**The density and mean nearest-neighbour distance of crystals of three elements**

Listed below are 8 crystals of three elements together with their density and mean nearest-neighbour distance, as calculated with PBEsol+D3(BJ) using VASP 6.6.1. The column with the mean atomic mass is derived from the formula and not from any calculation.

```
crystal	density (g/cm³)	mean nearest-neighbour distance (Å)	mean atomic mass (u)
CsGeI3 (cubic perovskite)	5.149	3.107	117.25
Hg2TeSe (R3m)	8.220	2.669	151.94
Al3InAs4 (P-43m)	4.387	2.463	61.93
Ga3BiP2 (P3m1)	5.822	2.389	80.02
LiBeAs (P4/nmm)	3.751	2.382	30.29
As2TeC2 (P-3m1)	6.510	2.073	60.29
LaAlO3 (cubic perovskite)	6.758	2.028	42.78
AlB2N3 (P-6m2)	2.495	1.588	15.10
```

Among these crystals, CsGeI3 has the largest mean nearest-neighbour distance, at 3.107 Å, and AlB2N3 the smallest, at 1.588 Å. The table shows a tendency for the mean nearest-neighbour distance to be larger in crystals whose mean atomic mass is higher. The comparison of Hg2TeSe with CsGeI3 departs from the trend: the mean atomic mass is 151.94 u for Hg2TeSe and 117.25 u for CsGeI3, but the mean nearest-neighbour distance is 2.669 Å and 3.107 Å, so Hg2TeSe has the smaller value.